The table below listed the effective hole mass and formation energy of 9 crystals that contain sulfur, all calculated with LDA in CP2K 2026.2.

```
crystal	structure	hole mass (mₑ)	formation energy (eV/atom)
MgS	rock salt	0.491	-1.5303
Cs2SI3Br3	R3m	0.853	-1.1751
Zn4CdS5	I-4m2	0.328	-0.8780
Sc2Sb2Te3S3	Cm	0.233	-0.8546
Al2SeS	P2_1/m	0.451	-0.7948
TiSi4Sn3S16	I-4m2	1.052	-0.6039
Al4Te2SeS	P3	0.341	-0.5586
Sb4Se3S3	Pm	0.541	-0.2715
MnBi2Te2S2	R3m	0.219	-0.2573
```

We found no clear connection between formation energy and effective hole mass among these crystals. Reading down the column, we found the highest formation energy for MnBi2Te2S2 (-0.2573 eV/atom) and the lowest formation energy for MgS (-1.5303 eV/atom).